Below are 7 sheets that contain sulfur with their ionisation energy, electron affinity and minimum direct gap, all computed with HSE06 using VASP. Before the property calculations, each structure was relaxed with PBEsol.

\begin{tabular}{lrrr}
\hline
crystal & ionisation energy (eV) & electron affinity (eV) & minimum direct gap (eV) \\
\hline
BiSBr & 7.298 & 4.86 & 2.568 \\
Hf2SnS6 & 7.136 & 5.23 & 2.467 \\
Zr3SnS8 & 7.085 & 6.20 & 0.889 \\
ZrHf2S6 & 6.908 & 4.96 & 2.075 \\
FePS3 & 6.474 & 4.06 & 2.503 \\
Hf4Se3S5 & 6.412 & 4.87 & 1.604 \\
GeSnBi4S8 & 6.132 & 5.06 & 1.338 \\
\hline
\end{tabular}

In this table, a larger minimum direct gap usually comes with a smaller electron affinity. The tendency fails for Hf2SnS6 compared with Hf4Se3S5. Its minimum direct gap is larger (2.467 eV against 1.604 eV), but its electron affinity is larger (5.23 eV against 4.87 eV).